Minimum direct gap and ionisation energy computed for films that contain magnesium

This table contains calculated values of the minimum direct gap and ionisation energy for 9 films that contain magnesium. The calculations were made with RPBE in SIESTA. The crystal structures were relaxed with PBE before these calculations.

| crystal | crystal structure | film | minimum direct gap (eV) | ionisation energy (eV) |
|---|---|---|---|---|
| MgTi2O5(001) | Cmcm | 5.1 Å | 3.0 | 5.594 |
| Mg2ZnCdS4(11-20) | P3m1 | 10.1 Å | 2.7 | 5.935 |
| Mg2ZnHgTe4(11-20) | R3m | 4.6 Å | 2.5 | 5.505 |
| MgZn4Te5(11-20) | R3m | 8.8 Å | 2.2 | 5.295 |
| Mg2Cd2TeSe3(11-20) | P3m1 | 11.0 Å | 2.0 | 5.687 |
| Mg2Zn2HgTe5(11-20) | R3m | 6.8 Å | 1.9 | 5.264 |
| Mg3Cd3Te2SeS3(10-10) | P31m | 19.5 Å | 1.8 | 5.698 |
| MgCdSe2(10-10) | P6_3mc | 7.5 Å | 1.6 | 5.735 |
| KMgAs(100) | P4/nmm | 11.4 Å | 1.0 | 3.229 |

Among the crystals listed, the minimum direct gap is largest for MgTi2O5(001) at 3.0 eV and smallest for KMgAs(100) at 1.0 eV. The ionisation energy and the minimum direct gap do not appear to be related in any clear way here. MgTi2O5(001) and Mg3Cd3Te2SeS3(10-10) have nearly the same ionisation energy (5.594 eV and 5.698 eV), but their minimum direct gap differs clearly (3.0 eV and 1.8 eV).